Density of states near the Fermi level and Fermi velocity of crystals with the bcc structure

What this table holds is the density of states near the Fermi level and Fermi velocity of 17 crystals with the bcc structure. None of it is measured: every value comes from WC calculations run in Elk. All crystal structures had been relaxed with PBEsol before these calculations were run.

| crystal | DOS within 0.2 eV of the Fermi level (states/eV per atom) | mean Fermi velocity (×10⁵ m/s) |
|---|---|---|
| Mo | 0.615 | 8.1 |
| Ag | 0.279 | 13.8 |
| V | 1.725 | 4.1 |
| Na | 0.459 | 10.7 |
| In | 0.462 | 15.1 |
| Ba | 1.286 | 3.9 |
| Nb | 1.479 | 5.7 |
| W | 0.467 | 8.3 |
| Mn | 2.065 | 3.3 |
| Sr | 1.115 | 2.9 |
| Sc | 2.518 | 2.3 |
| Mg | 0.423 | 11.3 |
| Ca | 1.660 | 2.8 |
| Fe | 0.948 | 4.2 |
| Rb | 0.890 | 7.3 |
| Cs | 1.289 | 5.3 |
| Li | 0.477 | 8.4 |

- On the whole, the higher the Fermi velocity, the lower the density of states near the Fermi level, as a rule rather than without fail.
- The tendency does not hold for every pair. V has the higher Fermi velocity (4.1 ×10⁵ m/s against 2.9 ×10⁵ m/s for Sr), yet its density of states near the Fermi level of 1.725 states/eV per atom is higher than that of Sr, at 1.115 states/eV per atom.
- In comes out with the highest Fermi velocity in the table, 15.1 ×10⁵ m/s, while Sc has the lowest, 2.3 ×10⁵ m/s.